Below are the outward shift of the neighbours, defect formation energy and density of states near the Fermi level of 6 point defects in crystals that contain platinum. None of these numbers comes from experiment. They were all calculated in VASP at the r2SCAN+rVV10 level.

| crystal | crystal structure | defect | mean outward shift of neighbours (Å) | defect formation energy (eV) | DOS within 0.4 eV of the Fermi level (states/eV per atom) |
|---|---|---|---|---|---|
| PtTeSe | P3m1 | Te vacancy, cell of 26 atoms | 0.03 | 2.281 | 0.4 |
| PtTe | R-3m | Te vacancy, cell of 27 atoms | -0.01 | 1.677 | 0.5 |
| Pt3Te2Se2S2 | P3m1 | Pt-on-Te antisite (site 2 of 2), cell of 36 atoms | -0.13 | 1.097 | 0.2 |
| PtSeS | P3m1 | S-on-Se antisite (site 1 of 3), cell of 36 atoms | -0.04 | -0.143 | 0.1 |
| Pt3Se4S2 | C2/m | Pt-on-S antisite, cell of 27 atoms | -0.16 | 1.254 | 0.2 |
| PtSnSe4 | P2/m | Se vacancy (next to 1 Pt and 2 Sn), cell of 23 atoms | 0.08 | 1.748 | 0.1 |

There is a trend here. As the defect formation energy goes up, the outward shift of the neighbours tends to go up too. Expect some exceptions. Not every pair follows the trend. For the Pt-on-S antisite in Pt3Se4S2 the defect formation energy is 1.254 eV and the outward shift of the neighbours is -0.16 Å. For the S-on-Se antisite in PtSeS they are -0.143 eV and -0.04 Å. So the Pt-on-S antisite in Pt3Se4S2 has the higher defect formation energy, but its outward shift of the neighbours is smaller. Now group the crystals. Take the 3 that contain sulfur. Their outward shift of the neighbours averages -0.11 Å. For the rest, the average is 0.03 Å. We treat neutral defects only. Their energies assume the atoms come from, or go to, the pure elements.